**Minimum direct gap and effective hole mass of crystals of three elements**

The minimum direct gap and effective hole mass of 9 crystals of three elements follow. They were calculated with SIESTA, using AM05. Before these calculations, the structures were relaxed with r2SCAN. The mass column needs no calculation. The formula fixes it.

```
crystal,mean atomic mass (u),minimum direct gap (eV),hole mass (mₑ)
Si4Ge5Sn (I-4),59.42,1.3,0.126
ZnGeP2 (I-42d),49.99,1.4,0.192
HfZnN2 (I4_1/amd),67.97,1.6,0.567
ZrGeO4 (Pmn2_1),37.98,1.8,1.795
LuTaO4 (P2/c),69.99,4.3,1.944
BaTiO3 (I4/m),46.64,2.8,2.170
HfTi3O8 (C2/m),37.51,1.9,2.510
HfTiO4 (Pmc2_1),48.39,3.0,3.711
WSnO4 (P2_13),61.09,3.6,4.410
```

The largest effective hole mass belongs to WSnO4, at 4.410 mₑ. The smallest effective hole mass belongs to Si4Ge5Sn, at 0.126 mₑ. In most cases a larger minimum direct gap goes with a larger effective hole mass. This is a tendency, not a law. An exception: LuTaO4 has a larger minimum direct gap than HfTi3O8 (4.3 eV against 1.9 eV). Its effective hole mass is smaller all the same (1.944 mₑ against 2.510 mₑ). For the 6 crystals that contain oxygen, the effective hole mass averages 2.757 mₑ. The remaining crystals average 0.295 mₑ.